The values of outward shift of the neighbours and maximum gap near the Fermi level below were calculated, not measured. They cover 13 copper vacancies and were obtained with PBE in the unnamed plane-wave code.

| crystal | crystal structure | defect | mean outward shift of neighbours (Å) | max. gap near the Fermi level (eV) |
|---|---|---|---|---|
| GaCuO2 | P6_3/mmc | Cu vacancy, cell of 31 atoms | 0.057 | 1.006 |
| Cu2O | Pn-3m | Cu vacancy, cell of 23 atoms | -0.076 | 0.563 |
| Na6CuAuO4 | Cmmm | Cu vacancy, cell of 47 atoms | 0.190 | 1.522 |
| ScGaCu2O4 | P-3m1 | Cu vacancy, cell of 31 atoms | 0.088 | 1.188 |
| InCuO2 | P6_3/mmc | Cu vacancy, cell of 31 atoms | 0.084 | 0.488 |
| InCu7O4 | C2/m | Cu vacancy (site 3 of 4), cell of 23 atoms | 0.140 | 0.540 |
| TaCuO3 | Cmcm | Cu vacancy, cell of 29 atoms | 0.141 | 1.811 |
| AlGaCu2O4 | P-3m1 | Cu vacancy, cell of 31 atoms | 0.055 | 1.421 |
| ZnCdCu2F8 | Cccm | Cu vacancy (site 2 of 2), cell of 23 atoms | 0.289 | 2.193 |
| Cu3TeS3Cl | R3m | Cu vacancy, cell of 31 atoms | 0.035 | 0.761 |
| CuAg3I4 | P-43m | Cu vacancy, cell of 31 atoms | 0.065 | 1.412 |
| Ba2NaCu2AgO4 | P-1 | Cu vacancy (8-fold site), cell of 29 atoms | 0.227 | 1.842 |
| LaCuO2 | R-3m | Cu vacancy, −1.5% biaxial strain in the (0001) plane, cell of 27 atoms | 0.174 | 2.905 |

Sorting by the outward shift of the neighbours roughly sorts the crystals by the maximum gap near the Fermi level as well, in the same direction. The tendency does not hold for the Cu vacancy in InCu7O4 and the Cu vacancy in AlGaCu2O4. The Cu vacancy in InCu7O4 has a larger outward shift of the neighbours (0.140 Å vs. 0.055 Å). Its maximum gap near the Fermi level is nonetheless smaller (0.540 eV vs. 1.421 eV). A further exception is the Cu vacancy in InCuO2 compared with the Cu vacancy in Cu3TeS3Cl. The outward shift of the neighbours of the Cu vacancy in InCuO2 is larger: 0.084 Å versus 0.035 Å. Its maximum gap near the Fermi level is still smaller: 0.488 eV versus 0.761 eV. For the maximum gap near the Fermi level, the Cu vacancy in InCuO2 marks the low end of the table and the Cu vacancy in LaCuO2 the high end.